## Computed band gaps of crystals of four elements

For 11 crystals of four elements, the band gaps were computed with TASK in GPAW 26.7.0. The table shows them. These values rest on structures relaxed with PBE. Unlike the other columns, the mean atomic mass follows directly from the formula.

```
crystal      structure  mean atomic mass (u)  band gap (eV)
SrMg2FeH8        P-3m1                 16.68            2.5
Na2LiSc3S6        P2/m                 31.68            0.8
MgCdCo4O8        F-43m                 35.75            1.4
YGa2InO6            R3                 43.92            3.7
MnCu2GeS4       Pmn2_1                 47.86            1.0
CaMgAsI           Pmm2                 66.55            2.8
Ba2SrHf3O9       P-3m1                 69.45            5.0
CaZnAsI           Pmm2                 76.82            2.4
Ti4NiPt3Si4      P-43m                 78.98            1.0
MgCd2Te2S         Imm2                 89.40            2.2
CaHgSnSe3          P-6                 99.38            1.1
```

The band gap is largest for Ba2SrHf3O9 (5.0 eV) and smallest for Na2LiSc3S6 (0.8 eV). For this set, the band gap and the mean atomic mass appear unrelated. Of the crystals, 3 contain oxygen. Their mean band gap is 3.4 eV, that of the others 1.7 eV.